# Crystals that contain sulfur and their calculated band gaps

Calculations with HSE06+D3(BJ) in the unnamed plane-wave code have given us the band gaps of 15 crystals that contain sulfur, which are set out in the table below. The geometries entering these calculations come from an earlier relaxation with PBEsol. The mean atomic mass depends only on the formula, so it is not an outcome of the calculations.

\begin{tabular}{lrrr}
\hline
crystal & structure & band gap (eV) & mean atomic mass (u) \\
\hline
Cd6SeS5 & P-4m2 & 2.001 & 76 \\
Sr2MgB2S6 & C2/m & 2.556 & 38 \\
Cd4HgS5 & Imm2 & 1.757 & 81 \\
K4Se3S3 & P1 & 1.873 & 49 \\
K2SeS2 & Cmc2\_1 & 1.874 & 44 \\
K2S3 & Cmc2\_1 & 2.367 & 35 \\
Hg6SeS5 & P-4m2 & 0.296 & 120 \\
InS & Pnnm & 1.616 & 73 \\
ZnBeS2 & R3m & 3.833 & 35 \\
TaTeS & F-43m & 0.000 & 114 \\
TaVS5 & Pm & 0.000 & 56 \\
K4Se5S & Cm & 1.590 & 58 \\
MoTeS & F-43m & 0.000 & 85 \\
TiCdCu2S4 & I-42m & 1.782 & 52 \\
ReTeS & F-43m & 0.637 & 115 \\
\hline
\end{tabular}

On the whole, crystals with a higher mean atomic mass tend to have a smaller band gap, although the trend is not without exceptions. This tendency does not hold everywhere. Cd4HgS5 has a higher mean atomic mass than TaVS5 (81 u against 56 u), yet its band gap of 1.757 eV is larger than the 0.000 eV of TaVS5. Another pair that departs from the tendency is Cd6SeS5 and TiCdCu2S4. Although the mean atomic mass of Cd6SeS5 is higher, at 76 u compared with 52 u, its band gap is larger, with 2.001 eV against 1.782 eV for TiCdCu2S4. If we group together the 3 crystals that contain tellurium, their mean band gap comes to 0.212 eV, while the other crystals average 1.795 eV.